# Results for selenium-doped crystals that contain carbon: change in volume per atom and maximum gap near the Fermi level

The table lists the change in volume per atom and maximum gap near the Fermi level of 9 selenium-doped crystals that contain carbon, calculated with HSE06 in the unnamed plane-wave code.

```
crystal	crystal structure	defect	change in volume (%)	max. gap near the Fermi level (eV)
CuCSN	R3m	Se-doped, cell of 32 atoms	1.7	3.44
AgCSN	Pnnm	Se-doped, cell of 64 atoms	0.8	3.38
LiH3C3N3ClO3	R3m	Se-doped, cell of 56 atoms	3.6	2.69
CuBC4N4	P-43m	Se-doped, cell of 40 atoms	6.4	2.57
CN	Pnnm	Se-doped, cell of 64 atoms	3.4	2.37
ZnCN2	I-42d	Se-doped, cell of 32 atoms	4.7	2.10
Y2C3N6	C2/m	Se-doped, cell of 33 atoms	5.3	1.81
Mg2C	antifluorite	Se-doped, cell of 48 atoms	2.5	1.15
Al4C3	R-3m	Se-doped, cell of 49 atoms	1.7	0.71
```

Se-doped CuBC4N4 has the largest change in volume per atom in the table at 6.4 %, while Se-doped AgCSN has the smallest at 0.8 %. The maximum gap near the Fermi level and the change in volume per atom show no clear relation in this table.